Mean nearest-neighbour distance and density of crystals that contain magnesium

Here you will find 11 crystals that contain magnesium, each with its mean nearest-neighbour distance and density. None of these values are measured. They come from rigid-ion Morse calculations run in LAMMPS 22 Jul 2025.

| crystal | mean nearest-neighbour distance (Å) | density (g/cm³) |
|---|---|---|
| Mg2Zn3O5 (I-4m2) | 1.9712 | 4.555 |
| MgCoO2 (Pmc2_1) | 1.9805 | 3.980 |
| Mg5ZnO6 (Cmmm) | 2.1066 | 4.143 |
| MgZnGe2O6 (Pmc2_1) | 1.9159 | 5.883 |
| Mg2ZnO3 (C2/m) | 2.0978 | 4.786 |
| MgTi2ZnO6 (R3) | 1.9256 | 4.466 |
| Mg3ZnO4 (P-3m1) | 2.0168 | 3.764 |
| Ba3MgSn4O12 (Pmm2) | 2.1549 | 6.635 |
| MgTiO3 (Pnma) | 1.9701 | 3.959 |
| MgCo4O5 (R3m) | 1.9833 | 4.692 |
| MgSnO3 (cubic perovskite) | 2.1633 | 4.972 |

The largest mean nearest-neighbour distance here is that of MgSnO3, 2.1633 Å, and the smallest is that of MgZnGe2O6, 1.9159 Å. Knowing the mean nearest-neighbour distance of a crystal in this table tells you little about its density. MgZnGe2O6 and MgTi2ZnO6 have nearly the same mean nearest-neighbour distance (1.9159 Å and 1.9256 Å) but clearly different densities: 5.883 g/cm³ and 4.466 g/cm³.